This table holds calculated mean nearest-neighbour distance and minimum direct gap for 10 single layers. The method is PBE, the program SIESTA.

\begin{tabular}{lrr}
\hline
crystal & mean nearest-neighbour distance (Å) & minimum direct gap (eV) \\
\hline
ZnSnPCl & 2.62 & 0.58 \\
HfTeS & 2.67 & 0.69 \\
BiSbTeSe2 & 2.98 & 1.22 \\
CrWO6 & 1.72 & 1.29 \\
PtSeS & 2.47 & 1.59 \\
W2Se3S & 2.50 & 1.59 \\
IrBr3 & 2.52 & 1.71 \\
PtS2 & 2.42 & 1.89 \\
MgSn2O3 & 2.15 & 2.35 \\
GeF4 & 1.82 & 4.13 \\
\hline
\end{tabular}

In most cases, the crystals with the larger minimum direct gap have the smaller mean nearest-neighbour distance. Exceptions exist. For IrBr3, the minimum direct gap is 1.71 eV and the mean nearest-neighbour distance 2.52 Å, for CrWO6 they are 1.29 eV and 1.72 Å, so the minimum direct gap of IrBr3 is larger while its mean nearest-neighbour distance is larger.